Calculated formation energy and density of states near the Fermi level for crystals of space group P4/mmm

The formation energy and density of states near the Fermi level of 11 crystals of space group P4/mmm, calculated at the PBEsol level with VASP, are listed in the table.

<table>
<tr><th>crystal</th><th>formation energy (eV/atom)</th><th>DOS within 0.2 eV of the Fermi level (states/eV per atom)</th></tr>
<tr><td>TiWGe4</td><td>-0.220</td><td>0.35</td></tr>
<tr><td>Ba2VInO6</td><td>-2.438</td><td>0.08</td></tr>
<tr><td>BaTi2PbS6</td><td>-1.254</td><td>0.28</td></tr>
<tr><td>Y2AlRuO6</td><td>-2.566</td><td>0.34</td></tr>
<tr><td>BaTa2PbO6</td><td>-2.574</td><td>0.34</td></tr>
<tr><td>GaAlSb2</td><td>0.028</td><td>0.54</td></tr>
<tr><td>ZrVPd2Si4</td><td>-0.558</td><td>0.51</td></tr>
<tr><td>Ba2TaFeO6</td><td>-2.690</td><td>0.24</td></tr>
<tr><td>Pt5Si3Ge2</td><td>-0.270</td><td>0.39</td></tr>
<tr><td>Ba2CdHgO4</td><td>-1.649</td><td>0.15</td></tr>
<tr><td>GaAlP2</td><td>-0.206</td><td>0.49</td></tr>
</table>

The upper end of the density of states near the Fermi level range is occupied by GaAlSb2 (0.54 states/eV per atom) and the lower end by Ba2VInO6 (0.08 states/eV per atom). A higher formation energy is generally accompanied by a higher density of states near the Fermi level, although the trend is not strict. An exception is provided by Ba2CdHgO4 and BaTa2PbO6: Ba2CdHgO4 has the higher formation energy (-1.649 eV/atom against -2.574 eV/atom), yet its density of states near the Fermi level is lower (0.15 states/eV per atom against 0.34 states/eV per atom). The mean density of states near the Fermi level is 0.22 states/eV per atom for the 5 members that contain barium and 0.44 states/eV per atom for the remainder of the set.